The table lists the lattice parameter a and longitudinal speed of sound of 15 crystals of space group R-3m, calculated with PBE in CP2K 2026.2. No calculation lies behind the mean atomic mass. The formula fixes it.

```
crystal  mean atomic mass (u)  a (Å)  longitudinal speed of sound (km/s)
SiC                     20.05  3.095                                11.7
LiScS2                  29.00  3.695                                 6.3
NaYF4                   31.31  3.959                                 5.0
NaYS2                   44.00  3.988                                 5.2
Li6BiSb                 46.55  4.708                                 3.9
ScInN2                  46.95  3.291                                 7.0
BaSrF4                  50.16  4.325                                 4.6
SiGe                    50.36  3.968                                 6.2
NaSbS2                  52.22  4.003                                 4.6
SrPbF4                  61.80  4.218                                 4.2
BaPbF4                  70.09  4.374                                 3.9
Sn3PbS4                 86.45  4.179                                 4.2
Ge2TeSe                 87.96  4.141                                 4.4
Pb2SeS                 131.36  4.320                                 3.4
TlCd3                  135.40  3.368                                 2.0
```

Longitudinal speed of sound ranges from 2.0 km/s for TlCd3 to 11.7 km/s for SiC. Longitudinal speed of sound and mean atomic mass tend to move in opposite directions in this table. Compare NaSbS2 with Li6BiSb: longitudinal speed of sound 4.6 km/s against 3.9 km/s, mean atomic mass 52.22 u against 46.55 u. The longitudinal speed of sound of NaSbS2 is higher, yet its mean atomic mass is higher.